### Maximum zone-centre phonon frequency without LO shift, Poisson's ratio and bulk modulus of crystals of three elements

We calculated the maximum zone-centre phonon frequency without LO shift, Poisson's ratio and bulk modulus of 9 crystals of three elements with SevenNet-l3i5, using SevenNet 0.13.0. The results are listed below.

| crystal | max. phonon at Γ, no LO shift (cm⁻¹) | Poisson's ratio | bulk modulus (GPa) |
|---|---|---|---|
| FeNiPt2 (P-6m2) | 226.6 | 0.402 | 296.3 |
| TiSiO4 (Cmmm) | 793.7 | 0.249 | 222.3 |
| NiBiO3 (cubic perovskite) | 621.9 | 0.322 | 175.8 |
| In3CuAu2 (P-3m1) | 189.9 | 0.419 | 67.4 |
| B4BiP3 (Amm2) | 831.2 | 0.203 | 133.0 |
| TaAlN2 (P-3m1) | 752.4 | 0.251 | 284.3 |
| AlGaCo (half-Heusler) | 259.3 | 0.383 | 105.7 |
| GaCo2As (P2_1) | 301.5 | 0.376 | 152.7 |
| LiBiO3 (R-3c) | 602.8 | 0.263 | 95.9 |

The Poisson's ratio ranges from 0.203 for B4BiP3 to 0.419 for In3CuAu2. Crystals with a higher Poisson's ratio mostly have a lower maximum zone-centre phonon frequency without LO shift. NiBiO3 and LiBiO3 run counter to this tendency. The Poisson's ratio of NiBiO3 (0.322) exceeds that of LiBiO3 (0.263), whereas the maximum zone-centre phonon frequency without LO shift of NiBiO3 (621.9 cm⁻¹) is higher than that of LiBiO3 (602.8 cm⁻¹). For the 3 entries that contain bismuth, the mean Poisson's ratio comes to 0.263. The other entries average 0.347.